## A table of change in volume per atom, gap between filled and empty levels and distance to the site's neighbours for point defects in crystals that contain barium

Below are the change in volume per atom, gap between filled and empty levels and distance to the site's neighbours of 7 point defects in crystals that contain barium. All values were calculated with HSE06 in the unnamed code.

```
crystal,crystal structure,defect,change in volume (%),gap between filled and empty levels (eV),mean distance to neighbours (Å)
BaSnO3,cubic perovskite,8.33% S,6.508,1.64,2.3694
Ba3ZnN2O,P4/mmm,"P-doped, cell of 28 atoms",4.290,1.64,2.1254
BaGeB2O6,R-3,25% Al,4.174,5.14,1.7636
BaScCuSe3,Cmcm,16.7% Pb,3.622,0.00,2.7850
BaMgF4,Cmc2_1,"Zn-doped, cell of 24 atoms",0.804,8.37,2.0491
Ba2LaRuO6,P-1,"F-doped, cell of 40 atoms",0.597,1.08,2.1534
BaSc2Se4O12,P-1,"Fe-doped, cell of 38 atoms",-1.164,3.03,1.7246
```

Crystals with a larger distance to the site's neighbours mostly have a smaller gap between filled and empty levels. Zn-doped BaMgF4 goes against this tendency: its distance to the site's neighbours is larger than that of Fe-doped BaSc2Se4O12 (2.0491 Å against 1.7246 Å), yet its gap between filled and empty levels is larger (8.37 eV against 3.03 eV). Among these crystals, the gap between filled and empty levels is largest for Zn-doped BaMgF4 (8.37 eV) and smallest for BaScCuSe3 with 16.7% Pb (0.00 eV).